**Mean nearest-neighbour distance and Fermi velocity of crystals of three elements**

This page collects the calculated mean nearest-neighbour distance and Fermi velocity of 6 crystals of three elements, obtained with PBEsol in VASP.

| crystal | mean nearest-neighbour distance (Å) | mean Fermi velocity (×10⁵ m/s) |
|---|---|---|
| NbCrN2 (Pmm2) | 2.0975 | 2.71 |
| TaMoN2 (P-3m1) | 2.1860 | 6.18 |
| RuSiGe (half-Heusler) | 2.4910 | 4.81 |
| CuPd2Bi (P-6m2) | 2.6288 | 6.55 |
| CuAu2Sn (P-6m2) | 2.6399 | 9.42 |
| Cd2AgSn (F-43m) | 3.0345 | 10.50 |

At 3.0345 Å, the mean nearest-neighbour distance of Cd2AgSn is the largest in the table. At 2.0975 Å, that of NbCrN2 is the smallest. On the whole, the mean nearest-neighbour distance is larger where the Fermi velocity is higher. TaMoN2 goes against this: its Fermi velocity is higher than that of RuSiGe (6.18 ×10⁵ m/s against 4.81 ×10⁵ m/s), yet its mean nearest-neighbour distance is smaller (2.1860 Å against 2.4910 Å).